A table of minimum direct gaps for crystals that contain lead

In this example, GPAW 26.7.0 and GLLB-SC were used to calculate the minimum direct gaps for 12 crystals that contain lead, and the results are collected in the table below. For the geometry, the structures were taken as relaxed earlier with LDA. Keep in mind that the mean atomic mass needs no calculation of this kind, since the formula already fixes it.

```
crystal              structure  mean atomic mass (u)  minimum direct gap (eV)
PbS                  rock salt                 119.6                      0.8
Pb4Te2SeS                 C2/m                 149.4                      1.0
CdPbTeSe                  P3m1                 131.5                      1.7
CsPbI3        cubic perovskite                 144.2                      1.8
HgPbS2                     R3m                 118.0                      1.9
MgPbSe2                   P3m1                  97.4                      2.5
Cs2Pb2Br3Cl3                Cm                 102.6                      2.9
PbTiO3        cubic perovskite                  60.6                      3.0
CdPbS2                     R3m                  95.9                      3.0
BaTi2PbO6                Fm-3m                  53.6                      3.6
ZrHf2Pb3O9              P4/mmm                  80.9                      4.6
PbClF             half-Heusler                  87.2                      6.4
```

- One trend stands out: when the mean atomic mass is higher, the minimum direct gap is in most cases smaller.
- Looking closely, CsPbI3 and PbS do not fit the pattern. The mean atomic mass is 144.2 u for CsPbI3 and 119.6 u for PbS, while the minimum direct gap is 1.8 eV for CsPbI3 and 0.8 eV for PbS, so the minimum direct gap of CsPbI3 is larger.
- For a further exception, take PbClF and PbTiO3. You would expect PbClF, with the higher mean atomic mass of 87.2 u against 60.6 u, to follow the trend. Its minimum direct gap, however, is larger: 6.4 eV for PbClF compared with 3.0 eV for PbTiO3.
- The 4 crystals that contain sulfur have a mean minimum direct gap of 1.7 eV. For the others, the mean is 3.3 eV.
- Looking down the column, PbClF has the largest minimum direct gap in the table (6.4 eV), while PbS has the smallest (0.8 eV).